**A table of mean nearest-neighbour distances for crystals of space group Imma**

We calculated the mean nearest-neighbour distances for 10 crystals of space group Imma and collected the results in the table below. The method was PBEsol, and the program was VASP. Note for beginners: the mean atomic mass was obtained from the chemical formula alone, not from the calculations.

```
crystal   mean nearest-neighbour distance (Å)  mean atomic mass (u)
LiMg2O4                                 1.978                    17
CaRuO3                                  2.034                    38
MgTiPtO4                                1.991                    47
ZrNbN2                                  2.223                    53
TiTaAl4                                 2.709                    56
ZrAlCu                                  2.695                    61
PbTiO3                                  2.097                    61
AlCuAg                                  2.593                    66
SiGeSn                                  2.490                    73
LaZn2                                   2.759                    90
```

The mean nearest-neighbour distance was largest for LaZn2 at 2.759 Å and smallest for LiMg2O4 at 1.978 Å. When we sorted the crystals by mean nearest-neighbour distance, the mean atomic mass mostly rose along with it: where the mean nearest-neighbour distance was larger, the mean atomic mass was usually higher too. The trend did not hold for every pair. TiTaAl4 had the larger mean nearest-neighbour distance (2.709 Å against 2.490 Å), yet its mean atomic mass (56 u) was lower than that of SiGeSn (73 u). A close look at LiMg2O4 and MgTiPtO4 was useful. Their mean nearest-neighbour distance was almost equal, 1.978 Å and 1.991 Å, yet the mean atomic mass was 17 u for LiMg2O4 and 47 u for MgTiPtO4.